Below are 11 point defects in crystals that contain sulfur. For each one, VASP calculations at the PBE+D3(BJ) level give the change in volume per atom and distance to the site's neighbours shown.

```
crystal,crystal structure,defect,change in volume (%),mean distance to neighbours (Å)
GaIn3Se2S2,P3m1,12.5% I,2.751,2.9964
HfSeS,P3m1,25% Bi,2.162,3.0438
HfMoS4,P-6m2,6.25% Bi,1.586,2.8889
Sn2SeS3,P3m1,"Bi-doped, cell of 24 atoms",1.109,3.0716
WMoS4,P-6m2,"Sb-doped, −3% biaxial strain in the (0001) plane, cell of 24 atoms",0.607,2.5246
TaMoS4,P-6m2,25% As,-0.120,2.7827
TaWS4,P-6m2,"25% P, +1% biaxial strain in the (0001) plane",-0.257,2.4582
Hf3Se2S4,P-3m1,25% As,-0.362,2.7920
TiS3,P2_1/m,"8.33% Cl, +0.75% biaxial strain in the (001) plane",-0.506,2.5280
TiPtS4,P-3m1,"Ga-doped, cell of 24 atoms",-0.887,2.4617
Sn3SeS5,Cm,10% As,-2.387,2.7070
```

You can see a tendency for the change in volume per atom to be larger where the distance to the site's neighbours is larger. Compare Sn3SeS5 with 10% As and TaWS4 with 25% P: the distance to the site's neighbours is 2.7070 Å for Sn3SeS5 with 10% As and 2.4582 Å for TaWS4 with 25% P, while the change in volume per atom is -2.387 % and -0.257 %. So Sn3SeS5 with 10% As has the larger distance to the site's neighbours but a smaller change in volume per atom.

Compare Hf3Se2S4 with 25% As and Sb-doped WMoS4 as well. Of the two, Hf3Se2S4 with 25% As shows the larger distance to the site's neighbours, 2.7920 Å against 2.5246 Å, and still its change in volume per atom of -0.362 % is smaller than the 0.607 % of Sb-doped WMoS4. The change in volume per atom is largest for GaIn3Se2S2 with 12.5% I, at 2.751 %, and smallest for Sn3SeS5 with 10% As, at -2.387 %.